The table below gives the degree of spin polarisation near the Fermi level and density of states near the Fermi level of 7 elemental crystals, calculated with PW91 in FLEUR MaX-R8.1. The crystal structures had been relaxed with PBE before these calculations.

| crystal | structure | degree of spin polarisation (%) | DOS within 0.2 eV of the Fermi level (states/eV per atom) |
|---|---|---|---|
| Fe | bcc | 46 | 0.964 |
| Co | hcp | 65 | 0.891 |
| Ni | bcc | 66 | 1.693 |
| Co | Fd-3m | 74 | 1.143 |
| Co | fcc | 74 | 1.183 |
| Ni | fcc | 79 | 1.690 |
| Ni | hcp | 83 | 2.067 |

- The highest density of states near the Fermi level in the table belongs to Ni (hcp), at 2.067 states/eV per atom, and the lowest to Co (hcp), at 0.891 states/eV per atom.
- In most cases, a crystal whose density of states near the Fermi level is higher also has a higher degree of spin polarisation near the Fermi level.
- One exception is Ni (bcc). Its density of states near the Fermi level of 1.693 states/eV per atom is higher than the 1.143 states/eV per atom of Co (Fd-3m), but its degree of spin polarisation near the Fermi level, 66 %, is lower than that of Co (Fd-3m), 74 %.